The table below lists the mean nearest-neighbour distance and density of 14 crystals that contain germanium, calculated with PBEsol in GPAW 26.7.0. The mean atomic mass listed in the table follows from the formula of each crystal and does not depend on the calculations.

```
crystal	mean nearest-neighbour distance (Å)	density (g/cm³)	mean atomic mass (u)
GeO2 (Pccn)	1.749	3.5	34.88
YScSiGeO7 (P1)	1.777	4.1	31.51
WGeO5 (Amm2)	1.857	6.4	48.07
Cu2GeSe4 (I-42m)	2.359	5.7	73.66
Si5Ge (P3m1)	2.361	2.9	35.51
Si3Ge (Pmma)	2.369	3.1	39.22
Si3Ge5 (Amm2)	2.407	4.0	55.93
Si2Ge3Sn (Pmn2_1)	2.434	4.6	65.46
HfTi2VSi4Ge4 (C222)	2.556	6.8	60.67
LaIr3SiGe (P6_3/mmc)	2.604	13.3	136.05
CdCuGe (Ima2)	2.615	8.3	82.86
WMoSi2Ge2 (Aem2)	2.622	9.4	80.20
PtGe3Te2Se2 (C2/m)	2.712	7.8	103.26
MgCdGe (half-Heusler)	2.765	5.3	69.78
```

The mean nearest-neighbour distance ranges from 1.749 Å for GeO2 up to 2.765 Å for MgCdGe. In most cases, a crystal with a higher mean atomic mass also has a larger mean nearest-neighbour distance, though this should be read as a tendency rather than a strict rule. The tendency does not hold for LaIr3SiGe and MgCdGe. With a higher mean atomic mass (136.05 u against 69.78 u), LaIr3SiGe still has a smaller mean nearest-neighbour distance (2.604 Å against 2.765 Å). Compare GeO2 with Si5Ge: their mean atomic mass is almost the same, 34.88 u against 35.51 u, while their mean nearest-neighbour distance stands well apart, 1.749 Å against 2.361 Å.